**Crystals of space group P-6m2 that contain selenium: density, lattice parameter a and effective hole mass**

Below are the density, lattice parameter a and effective hole mass of 8 crystals of space group P-6m2 that contain selenium, each calculated with r2SCAN+D3(BJ) using VASP 6.6.1.

| crystal | density (g/cm³) | a (Å) | hole mass (mₑ) |
|---|---|---|---|
| In2TeSe | 5.5 | 4.172 | 0.145 |
| Ga4Te3Se | 5.3 | 3.996 | 0.175 |
| GaInTeSe | 5.4 | 4.045 | 0.208 |
| Ga2TeSe | 5.2 | 3.918 | 0.219 |
| GaInSe2 | 5.3 | 3.881 | 0.303 |
| In4SeS3 | 4.8 | 3.908 | 0.322 |
| Al2TeSe | 3.9 | 3.911 | 0.441 |
| WMoTe2Se2 | 8.4 | 3.408 | 0.618 |

The largest lattice parameter a in the table belongs to In2TeSe, at 4.172 Å, and the smallest to WMoTe2Se2, at 3.408 Å. As a rule, the effective hole mass is smaller where the lattice parameter a is larger, with some exceptions. Compare Al2TeSe with GaInSe2: Al2TeSe has the larger lattice parameter a (3.911 Å versus 3.881 Å), but an effective hole mass (0.441 mₑ) that is larger than that of GaInSe2 (0.303 mₑ).